Below are 8 crystals of three elements. For each, the maximum atomic spin moment and density of states near the Fermi level are given. The values come from rVV10 calculations in VASP.

```
crystal   structure  max. spin moment of an atom (μB)  DOS within 0.2 eV of the Fermi level (states/eV per atom)
MnGa2S4       P-3m1                             4.230                                                        0.2
VPtTe4         P2/m                             1.618                                                        0.6
VPt2S6         C2/m                             1.093                                                        0.5
HfVS4          C2/m                             1.070                                                        0.5
MoSn2Se6       C2/m                             0.651                                                        0.5
ReMoTe4       P-6m2                             0.428                                                        0.6
FeClO          Pmmn                             3.383                                                        1.0
ReSbBr        P-6m2                             0.928                                                        1.0
```

In this table the maximum atomic spin moment and the density of states near the Fermi level show no clear relation. The largest maximum atomic spin moment belongs to MnGa2S4, at 4.230 μB. The smallest maximum atomic spin moment belongs to ReMoTe4, at 0.428 μB.